Crystals of three elements and their calculated minimum direct gap, formation energy and mean nearest-neighbour distance

All values of minimum direct gap, formation energy and mean nearest-neighbour distance in the table refer to 9 crystals of three elements and were computed with the unnamed plane-wave code at the r2SCAN level.

```
crystal,structure,minimum direct gap (eV),formation energy (eV/atom),mean nearest-neighbour distance (Å)
TlAu7O4,C2/m,1.1,-0.080,2.0791
AlInAs2,P-4m2,1.2,-0.501,2.5143
Cd6SeS5,P-62m,1.1,-0.683,2.7190
Cd3SeS2,Imm2,1.3,-0.801,2.5619
MgMoN2,P6_3/mmc,1.8,-1.066,2.1258
ZnTe2O5,Pbcn,2.7,-1.212,1.9135
CaSb2O6,P-31m,4.0,-2.069,2.0387
WMoO6,P4mm,0.5,-2.169,1.8049
NbGaO4,P2/c,3.7,-2.567,1.9171
```

Across the table, the formation energy generally follows the mean nearest-neighbour distance: where the mean nearest-neighbour distance is larger, the formation energy is usually higher too. For Cd3SeS2 and TlAu7O4 the tendency does not hold. With 2.5619 Å, the mean nearest-neighbour distance of Cd3SeS2 is larger than the 2.0791 Å of TlAu7O4, yet its formation energy, -0.801 eV/atom, is lower than -0.080 eV/atom.